The values in the table below are the static permittivity and mean nearest-neighbour distance of 12 crystals that contain oxygen, calculated with PBE using VASP. The column with the mean atomic mass needs no calculation, as it is fixed by the formula.

```
crystal	structure	static relative permittivity	mean nearest-neighbour distance (Å)	mean atomic mass (u)
SiO2	C2	3	1.63	20
Li3PO4	Pmn2_1	6	1.70	14
BaSc2B2O7	R32	7	1.63	30
CdHOF	P6_3mc	7	1.65	37
Na2HgO2	I4/mmm	7	2.15	56
CaSnB2O6	R-3	9	1.56	28
Al2GaInO6	Cm	10	1.87	33
Sc2TiSiO7	Cm	13	1.79	25
Li2AlGaO4	C2/m	15	1.99	22
LiMg6GaO8	P4/mmm	16	2.04	22
Hf3TiO8	Immm	68	2.03	59
BaO	rock salt	114	2.81	77
```

No crystal in the table has a static permittivity above that of BaO, which is 114, or below that of SiO2, which is 3. The mean nearest-neighbour distance and the static permittivity broadly go together here, so that a larger mean nearest-neighbour distance usually comes with a higher static permittivity. An example that does not follow the pattern is Li3PO4, whose mean nearest-neighbour distance of 1.70 Å exceeds the 1.56 Å of CaSnB2O6, while the static permittivity of Li3PO4 (6) is lower than that of CaSnB2O6 (9). Although the mean nearest-neighbour distance of LiMg6GaO8 (2.04 Å) is close to that of Hf3TiO8 (2.03 Å), the two crystals are quite far apart in static permittivity, with 16 against 68.